Elastic constant C33, Debye temperature and mean nearest-neighbour distance of crystals of three elements

9 crystals of three elements with their elastic constant C33, Debye temperature and mean nearest-neighbour distance, calculated with SevenNet-l3i5 in SevenNet 0.13.0.

```
crystal            C33 (GPa)  elastic Debye temperature (K)  mean nearest-neighbour distance (Å)
BaRuBi2 (I4/mmm)          47                          141.7                                3.091
Sn3Te2S (P-3m1)           61                          203.7                                3.066
AlInAs2 (P-4m2)           82                          265.6                                2.547
Li5Br4Cl (I4/mmm)         43                          270.3                                2.648
V2FeRu (P4/mmm)          387                          360.8                                2.537
Mg2GaNi3 (R-3m)          191                          378.0                                2.550
Ca4ZnO5 (R-3m)           199                          457.2                                2.355
YGaO3 (P6_3cm)           277                          510.6                                2.012
SiSnC2 (P6_3mc)          346                          575.2                                1.970
```

The highest elastic constant C33 belongs to V2FeRu at 387 GPa, the lowest elastic constant C33 to Li5Br4Cl at 43 GPa. Mostly, a crystal with a larger mean nearest-neighbour distance has a lower elastic constant C33.

Against the trend, V2FeRu has a larger mean nearest-neighbour distance than YGaO3, 2.537 Å against 2.012 Å, while its elastic constant C33 of 387 GPa is higher than the 277 GPa of YGaO3. The mean nearest-neighbour distance of AlInAs2 (2.547 Å) is close to that of V2FeRu (2.537 Å), while their elastic constant C33 differs clearly, 82 GPa against 387 GPa.